The following table gives calculated values of ionisation energy, band gap and electron affinity for 12 films with (11-20) faces that contain selenium. All calculations used LDA and were run in CP2K 2026.2. Before the calculations, each structure was relaxed using PBE.

```
crystal           crystal structure   film  ionisation energy (eV)  band gap (eV)  electron affinity (eV)
ZnCd2SeS2(11-20)               P3m1  8.3 Å                   5.992           1.53                    4.46
Cd3SeS2(11-20)                 P3m1  6.4 Å                   5.964           1.53                    4.43
MgCdSe2(11-20)                 P3m1  6.5 Å                   6.125           2.05                    4.08
Sn2TeSe(11-20)                 R-3m  4.4 Å                   5.088           1.05                    4.04
SnPb4Se5(11-20)                R-3m  8.7 Å                   4.869           0.84                    4.03
MgZnSe2(11-20)                  R3m  8.3 Å                   6.064           2.05                    4.01
ZnCdSe2(11-20)                  R3m  4.2 Å                   5.965           2.09                    3.87
MgZnSeS(11-20)                 P3m1  8.1 Å                   6.247           2.40                    3.85
ZnCdSeS(11-20)                 P3m1  4.1 Å                   6.256           2.49                    3.77
CdPbTeSe(11-20)                 R3m  4.4 Å                   5.444           1.95                    3.49
MgZn3SeS3(11-20)                R3m  3.9 Å                   6.337           2.92                    3.42
MgPbSeS(11-20)                  R3m  4.0 Å                   5.531           2.27                    3.26
```

A larger electron affinity mostly goes with a smaller band gap in this table. The trend does not hold for every pair. ZnCdSe2(11-20) has the larger electron affinity (3.87 eV against 3.49 eV), yet its band gap is larger than that of CdPbTeSe(11-20) (2.09 eV against 1.95 eV). Averaged over the 3 crystals that contain lead, the electron affinity is 3.59 eV, compared with 3.99 eV for the remaining crystals. Although the electron affinity of Sn2TeSe(11-20) (4.04 eV) nearly equals that of MgZnSe2(11-20) (4.01 eV), the band gap differs clearly, 1.05 eV for Sn2TeSe(11-20) and 2.05 eV for MgZnSe2(11-20).